### Computed density of states near the Fermi level and work function for films with (001) faces that contain silver

The density of states near the Fermi level and work function reported here for 8 films with (001) faces that contain silver are calculated values. They were obtained with VASP 6.6.1, using r2SCAN. The crystal structures were relaxed beforehand with PBEsol.

| crystal | crystal structure | film | DOS within 0.2 eV of the Fermi level (states/eV per atom) | work function (eV) |
|---|---|---|---|---|
| Hf2Ag(001) | I4/mmm | 17.7 Å | 1.0 | 3.9 |
| VNiAg(001) | – | 8 Å, Ag at the surface | 0.8 | 4.4 |
| CoCuAg(001) | – | 11 Å, Ag at the surface | 0.7 | 4.6 |
| CaAg(001) | – | 14 Å, Ag at the surface | 0.6 | 3.1 |
| Ca3Ag2Au(001) | – | 14 Å, Au at the surface | 0.6 | 3.0 |
| Ag4Au3Sn8(001) | – | 10 Å, Ag at the surface | 0.4 | 4.1 |
| Mg2Ag(001) | – | 10 Å, Mg at the surface | 0.3 | 3.4 |
| CuAg(001) | – | 9 Å, Ag at the surface | 0.3 | 4.4 |

Of the crystals listed, CoCuAg(001) has the largest work function (4.6 eV) and Ca3Ag2Au(001) the smallest work function (3.0 eV). A systematic dependence of the work function on the density of states near the Fermi level cannot be identified from these data.